Calculation setup: PBEsol, code unnamed. The table gives band gap, mean nearest-neighbour distance, ionisation energy and surface energy for 8 films with (010) faces.

```json
[
  {"crystal": "ZnCdTe2(010)", "crystal structure": "Cm", "film": "4.4 Å", "band gap (eV)": 2.155, "mean nearest-neighbour distance (Å)": 2.6082, "ionisation energy (eV)": 5.356, "surface energy (J/m²)": 0.24},
  {"crystal": "TlAgSe(010)", "crystal structure": "Pnma", "film": "11.5 Å", "band gap (eV)": 0.877, "mean nearest-neighbour distance (Å)": 2.7428, "ionisation energy (eV)": 4.733, "surface energy (J/m²)": 0.35},
  {"crystal": "TiO2(010)", "crystal structure": "Pnma", "film": "7.5 Å", "band gap (eV)": 3.339, "mean nearest-neighbour distance (Å)": 1.8085, "ionisation energy (eV)": 7.744, "surface energy (J/m²)": 0.43},
  {"crystal": "Lu2Se3(010)", "crystal structure": "Immm", "film": "11.0 Å", "band gap (eV)": 1.379, "mean nearest-neighbour distance (Å)": 2.7029, "ionisation energy (eV)": 5.591, "surface energy (J/m²)": 0.44},
  {"crystal": "SrAgBiSe3(010)", "crystal structure": "P2_1/m", "film": "10.4 Å", "band gap (eV)": 1.419, "mean nearest-neighbour distance (Å)": 2.7236, "ionisation energy (eV)": 5.449, "surface energy (J/m²)": 0.52},
  {"crystal": "AlIn4Sb2P3(010)", "crystal structure": "Cm", "film": "6.4 Å", "band gap (eV)": 0.465, "mean nearest-neighbour distance (Å)": 2.5271, "ionisation energy (eV)": 5.095, "surface energy (J/m²)": 0.60},
  {"crystal": "AlGaInP3(010)", "crystal structure": "Imm2", "film": "7.9 Å", "band gap (eV)": 1.139, "mean nearest-neighbour distance (Å)": 2.3735, "ionisation energy (eV)": 5.387, "surface energy (J/m²)": 0.83},
  {"crystal": "Ga5InP6(010)", "crystal structure": "Cm", "film": "17.5 Å", "band gap (eV)": 0.928, "mean nearest-neighbour distance (Å)": 2.3568, "ionisation energy (eV)": 5.304, "surface energy (J/m²)": 0.85}
]
```

There is a positive tendency between ionisation energy and band gap. Where the ionisation energy is higher, the band gap is mostly larger too. Lu2Se3(010) goes against this: its ionisation energy is higher than that of ZnCdTe2(010) (5.591 eV against 5.356 eV), yet its band gap is smaller (1.379 eV against 2.155 eV). Of all entries, TiO2(010) has the largest band gap, at 3.339 eV. AlIn4Sb2P3(010) has the smallest, at 0.465 eV. Mean band gap: 0.844 eV for the 3 crystals that contain indium, 1.834 eV for the remaining ones.